## Ionisation energy, electron affinity and band gap of films that contain cadmium

This page collects calculated ionisation energy, electron affinity and band gap for 13 films that contain cadmium. The calculations were carried out in VASP 6.6.1 at the r2SCAN level.

| crystal | crystal structure | film | ionisation energy (eV) | electron affinity (eV) | band gap (eV) |
|---|---|---|---|---|---|
| CdO(001) | rock salt | 4.7 Å | 5.036 | 4.644 | 0.39 |
| CdSnP2(110) | I-42d | 6.3 Å | 5.496 | 4.739 | 0.76 |
| Zn2CdHg2Te5(010) | Imm2 | 6.7 Å | 5.163 | 3.861 | 1.30 |
| ZnCd4Te5(11-20) | R3m | 9.1 Å | 5.555 | 3.650 | 1.90 |
| Cd2SeS(100) | Pmn2_1 | 6.3 Å | 5.994 | 3.981 | 2.01 |
| Cd5SeS4(100) | Imm2 | 8.3 Å | 6.205 | 4.179 | 2.03 |
| ZnCdTe2(010) | Cm | 8.8 Å | 5.508 | 3.470 | 2.04 |
| Cd2PI(11-20) | P3m1 | 4.3 Å | 5.820 | 3.282 | 2.54 |
| Cd4TeSeS2(010) | Cm | 4.3 Å | 6.142 | 3.477 | 2.67 |
| CdAg2SiS4(100) | I-42m | 5.5 Å | 6.152 | 3.360 | 2.79 |
| MgCdS2(11-20) | P3m1 | 10.2 Å | 6.466 | 3.600 | 2.87 |
| CdF2(111) | fluorite | 12.5 Å | 8.601 | 4.737 | 3.86 |
| CdHClO(11-20) | P6_3mc | 3.7 Å | 7.828 | 3.808 | 4.02 |

The ionisation energy of CdF2(111), 8.601 eV, is the highest value in the table. At the other end, 5.036 eV is obtained for CdO(001). In general, the band gap is larger where the ionisation energy is higher.

An exception is found for Cd2SeS(100) and ZnCdTe2(010): the ionisation energy of Cd2SeS(100) is higher (5.994 eV against 5.508 eV), yet its band gap is smaller (2.01 eV against 2.04 eV). A mean ionisation energy of 5.409 eV is found for the 3 crystals that contain zinc, compared with 6.374 eV for the rest.